## Results for crystals with the cubic perovskite structure: formation energy, lattice parameter a, Young's modulus and elastic constant C44

Listed below are the formation energy, lattice parameter a, Young's modulus and elastic constant C44 of 13 crystals with the cubic perovskite structure, each of them calculated at the r2SCAN level with VASP.

| crystal | formation energy (eV/atom) | a (Å) | Young's modulus (GPa) | C44 (GPa) |
|---|---|---|---|---|
| TlPbBr3 | -1.0439 | 5.87 | 21 | 3 |
| CsPbCl3 | -1.7526 | 5.65 | 28 | 5 |
| CsCdI3 | -1.2673 | 5.99 | 28 | 10 |
| RbCdBr3 | -1.5292 | 5.51 | 34 | 11 |
| LaNbO3 | -3.0270 | 4.05 | 102 | 12 |
| KNiF3 | -2.6578 | 4.01 | 110 | 37 |
| CaWO3 | -2.4700 | 3.95 | 155 | 23 |
| SrPbO3 | -1.8425 | 4.24 | 173 | 54 |
| AlGaO3 | -1.7538 | 3.62 | 199 | 71 |
| PbZrO3 | -2.7106 | 4.15 | 221 | 68 |
| NaSbO3 | -1.7234 | 3.90 | 299 | 94 |
| KTaO3 | -2.9537 | 4.00 | 334 | 107 |
| CaSiO3 | -3.1152 | 3.57 | 415 | 229 |

Within this set, TlPbBr3 has the highest formation energy, at -1.0439 eV/atom, whereas CaSiO3 has the lowest formation energy, at -3.1152 eV/atom. As a rough tendency, rather than a strict rule, the Young's modulus is lower for those crystals whose formation energy is higher. The comparison between NaSbO3 and LaNbO3 does not fit this picture. The formation energy of NaSbO3 is -1.7234 eV/atom, higher than the -3.0270 eV/atom of LaNbO3, but the Young's modulus of NaSbO3 is higher, at 299 GPa compared with 102 GPa. The comparison of AlGaO3 with KNiF3 gives a further exception. Here the higher formation energy belongs to AlGaO3 (-1.7538 eV/atom, against -2.6578 eV/atom for KNiF3), while the Young's modulus of AlGaO3, at 199 GPa, is higher than the 110 GPa found for KNiF3. Although the formation energy of CsPbCl3 (-1.7526 eV/atom) is almost identical to that of AlGaO3 (-1.7538 eV/atom), the two differ markedly in Young's modulus, with 28 GPa against 199 GPa.